Energy above the bulk, density of states near the Fermi level and band gap across sheets that contain sulfur

Here we have 13 sheets that contain sulfur, and for each one the table lists the energy above the bulk, density of states near the Fermi level and band gap, which we calculated with PBE+D3(BJ) in GPAW 26.7.0.

```
crystal,form,energy above the bulk (J/m²),DOS within 0.2 eV of the Fermi level (states/eV per atom),band gap (eV)
VMo2Se2S4,2 layers,0.63,0.402,0.00
Ta4SeS,single layer,1.13,0.634,0.00
Ta2PdSe4S2,single layer,0.52,0.164,0.00
HfPtTe2S2,2 layers,0.55,0.236,0.00
Nb2PdS3O3,single layer,0.43,0.132,0.00
Ta2Nb2Se7S,single layer,0.56,0.592,0.00
VWS4,2 layers,0.62,0.519,0.00
ReTeS,2 layers,0.71,0.812,0.00
NbWSe2S2,4 layers,0.70,0.530,0.00
TaMo2SeS5,2 layers,0.62,0.369,0.00
Hf2TaSeS5,2 layers,0.47,0.298,0.00
HfTaTe2S2,2 layers,0.57,0.506,0.00
Sn3TeSe3S2,single layer,0.34,0.160,0.00
```

The energy above the bulk spans from 0.34 J/m² for Sn3TeSe3S2 up to 1.13 J/m² for Ta4SeS. There's a tendency here. Where the density of states near the Fermi level is higher, the energy above the bulk is usually higher as well. If you compare Ta2Nb2Se7S with VMo2Se2S4, it goes against the trend. Ta2Nb2Se7S has the higher density of states near the Fermi level (0.592 states/eV per atom against 0.402 states/eV per atom), and still its energy above the bulk (0.56 J/m²) is lower than that of VMo2Se2S4 (0.63 J/m²).